We calculate the band gap and shear modulus of 6 crystals that contain silicon with PBE, using CP2K, and collect the values in the table below.

```
crystal    structure  band gap (eV)  shear modulus (GPa)
RuSi           P2_13          0.238                99.16
Si5GeSn2          Pm          0.284                46.69
Si3Ge3Sn2         Cm          0.000                41.55
Co3IrSi4          R3          0.000                96.98
HfSiC2         P-4m2          0.000                48.31
TiSiC2           R3m          1.283                70.81
```

In this table, the band gap does not follow the shear modulus in any clear way.